Crystals that contain niobium: band gap, birefringence, volume per atom and Poisson's ratio

This table gives band gap, birefringence, volume per atom and Poisson's ratio for 9 crystals that contain niobium. None of these values are measured. They come from PBEsol calculations carried out in the unnamed plane-wave code.

| crystal | structure | band gap (eV) | birefringence, extraordinary less ordinary index | volume per atom (Å³) | Poisson's ratio |
|---|---|---|---|---|---|
| NbGaF6 | R-3 | 3.2 | 0.003 | 22.313 | 0.2736 |
| Li2TaNbO6 | R3 | 3.5 | -0.002 | 10.507 | 0.2380 |
| RbKNb2O6 | R3m | 2.3 | -0.108 | 13.126 | 0.3504 |
| LiTaNbAgO6 | R3 | 2.1 | -0.056 | 11.454 | 0.3047 |
| Cs3NbO8 | I-42m | 2.9 | -0.005 | 18.546 | 0.3279 |
| Rb2KTa2NbO9 | P3m1 | 2.2 | -0.050 | 13.016 | 0.3672 |
| KNaNb2O6 | R3m | 2.2 | -0.089 | 12.610 | 0.4055 |
| RbK2Nb3O9 | P3m1 | 2.3 | -0.102 | 13.027 | 0.3482 |
| Rb2KTaNb2O9 | P3m1 | 2.2 | -0.083 | 13.112 | 0.3711 |

The birefringence is highest for NbGaF6 (0.003) and lowest for RbKNb2O6 (-0.108). Crystals with a higher birefringence mostly have a lower Poisson's ratio, though this is a tendency and not a strict rule. The trend does not hold for Rb2KTa2NbO9 and RbK2Nb3O9. The birefringence is -0.050 for Rb2KTa2NbO9 and -0.102 for RbK2Nb3O9, while the Poisson's ratio is 0.3672 and 0.3482 respectively, so the Poisson's ratio of Rb2KTa2NbO9 is higher. Another exception is found for KNaNb2O6 and RbKNb2O6. With -0.089, KNaNb2O6 has a higher birefringence than RbKNb2O6 with -0.108, while the Poisson's ratio of KNaNb2O6 (0.4055) is higher than that of RbKNb2O6 (0.3504).